Listed are 9 crystals that contain sulfur with their band gap and volume per atom, all calculated with LDA as implemented in CP2K 2026.2.

| crystal | band gap (eV) | volume per atom (Å³) |
|---|---|---|
| Cd2TeS (P3m1) | 0.00 | 28.8 |
| Cd2SeS (P-4m2) | 0.57 | 25.9 |
| YGeSbS4 (I-4m2) | 0.00 | 22.0 |
| ZrS2 (CdI2 type) | 0.44 | 20.9 |
| ZnS (P6_222) | 1.55 | 16.9 |
| MoS2 (R3m) | 0.68 | 16.8 |
| CuS (zinc blende) | 0.00 | 16.5 |
| Ni3S4 (Fd-3m) | 0.00 | 14.0 |
| Co3Ge2S2 (R-3m) | 0.00 | 12.9 |

Among these crystals, the largest volume per atom belongs to Cd2TeS and the smallest volume per atom to Co3Ge2S2. No clear link between volume per atom and band gap appears among these crystals. ZnS and MoS2 have nearly the same volume per atom (16.9 Å³ and 16.8 Å³) but clearly different band gaps (1.55 eV and 0.68 eV).